Screening results: distance to the site's neighbours, change in volume per atom and density of states near the Fermi level for point defects in crystals that contain nitrogen

Here are 12 point defects in crystals that contain nitrogen with their distance to the site's neighbours, change in volume per atom and density of states near the Fermi level. Every value was computed with PBEsol, and the runs were done in VASP.

| crystal | crystal structure | defect | mean distance to neighbours (Å) | change in volume (%) | DOS within 0.4 eV of the Fermi level (states/eV per atom) |
|---|---|---|---|---|---|
| Hf2Ti3N5 | I4/mmm | 20% O | 2.157 | 0.2 | 0.420 |
| Ti4CN3 | Pm-3m | 12.5% Nb | 2.158 | 1.7 | 0.367 |
| Hf3CN2 | P2/m | B-doped, cell of 24 atoms | 2.286 | 1.6 | 0.229 |
| ScN | I4/mmm | 12.5% Sr, +1.6% biaxial strain in the (001) plane | 2.393 | 3.3 | 0.205 |
| Ti3CN2 | P-3m1 | 16.7% Hf | 2.221 | 4.0 | 0.351 |
| Zr2AlN | P6_3/mmc | 25% Hf | 2.209 | -1.1 | 0.365 |
| ZrHfTaN3 | P3m1 | 3.7% O | 2.327 | 0.0 | 0.335 |
| YSc7N8 | C2/m | 12.5% O | 2.312 | -0.5 | 0.107 |
| TiN | rock salt | 3.7% Nb | 2.149 | 0.5 | 0.401 |
| Cu2NF | P-4m2 | 12.5% O | 1.971 | -1.6 | 0.371 |
| TiNbN2 | P3m1 | 5.56% C | 2.061 | 1.1 | 0.535 |
| Nb3CrMoN5 | P3m1 | 5% S | 2.312 | 2.2 | 0.446 |

Sorting the table by distance to the site's neighbours shows that the density of states near the Fermi level mostly goes the other way, so a larger distance to the site's neighbours tends to go with a lower density of states near the Fermi level. An exception to this trend shows up with Nb3CrMoN5 with 5% S and Ti4CN3 with 12.5% Nb. Although Nb3CrMoN5 with 5% S has the larger distance to the site's neighbours of the two (2.312 Å against 2.158 Å), its density of states near the Fermi level is higher, at 0.446 states/eV per atom against 0.367 states/eV per atom. ScN with 12.5% Sr stands out with the largest distance to the site's neighbours in the table (2.393 Å), and Cu2NF with 12.5% O has the smallest distance to the site's neighbours (1.971 Å).